Below are lattice parameter a, effective electron mass and lattice parameter b for 10 crystals of space group P2 that contain oxygen. The values were computed with PBEsol, using GPAW.

| crystal | a (Å) | electron mass (mₑ) | b (Å) |
|---|---|---|---|
| ZrHfTi2O8 | 5.48 | 3.44 | 5.4917 |
| SiGeCO6 | 4.85 | 0.67 | 5.3603 |
| YScTaNbO8 | 4.97 | 2.13 | 5.5895 |
| HfSiGeO6 | 5.36 | 0.67 | 6.1338 |
| SiGeO4 | 5.56 | 0.50 | 4.9521 |
| HfTi2SnO8 | 5.46 | 1.22 | 5.4696 |
| Sc2TaNbO8 | 4.80 | 1.95 | 5.6652 |
| Na6BiSbO8 | 5.56 | 0.42 | 6.6530 |
| MgZnTe2O8 | 4.70 | 0.28 | 5.6189 |
| LaScTa2O8 | 5.09 | 2.33 | 5.6719 |

The data show no clear dependence of lattice parameter b on lattice parameter a. Of the crystals listed, 3 contain hafnium. Their mean lattice parameter a is 5.43 Å, against 5.08 Å for the others.